## Table of maximum shift of a host atom, gap between filled and empty levels and outward shift of the neighbours for point defects in crystals that contain gallium

Here we look at 8 point defects in crystals that contain gallium. Their maximum shift of a host atom, gap between filled and empty levels and outward shift of the neighbours were calculated in VASP with PBEsol, and the table below shows the results.

```
crystal     crystal structure                                               defect  max. shift of a host atom (Å)  gap between filled and empty levels (eV)  mean outward shift of neighbours (Å)
GaCuSe2                 I-42d                         Ga vacancy, cell of 31 atoms                           0.17                                     0.000                                -0.163
GaInP2                   P3m1  P vacancy (next to 3 Ga and 1 In), cell of 35 atoms                           0.86                                     0.000                                -0.162
GaInN2                   P3m1            N vacancy (site 1 of 6), cell of 35 atoms                           0.16                                     0.000                                -0.096
Al5GaN6                  P3m1            N vacancy (site 2 of 6), cell of 47 atoms                           0.08                                     0.000                                -0.040
ScGaCu2O4               P-3m1                  Cu-on-Sc antisite, cell of 32 atoms                           0.05                                     0.017                                -0.020
Al4GaN5                   R3m    Ga-on-Al antisite (site 2 of 4), cell of 40 atoms                           0.05                                     2.823                                 0.045
Zn2Al3GaO8                 Cm    Ga-on-Al antisite (site 1 of 3), cell of 28 atoms                           0.06                                     2.142                                 0.051
AlGaInP3                 P3m1                  In-on-Al antisite, cell of 24 atoms                           0.16                                     1.052                                 0.123
```

A mean gap between filled and empty levels of 1.504 eV is found for the 4 crystals that contain aluminium, against 0.004 eV for all the others. If you plot the outward shift of the neighbours against the gap between filled and empty levels, most points follow a rising trend, so a larger gap between filled and empty levels usually means a larger outward shift of the neighbours. You can see an exception in the Ga-on-Al antisite in Al4GaN5 and the In-on-Al antisite in AlGaInP3: the Ga-on-Al antisite in Al4GaN5 has the larger gap between filled and empty levels of the two, 2.823 eV compared with 1.052 eV, and still its outward shift of the neighbours (0.045 Å) is smaller than that of the In-on-Al antisite in AlGaInP3 (0.123 Å).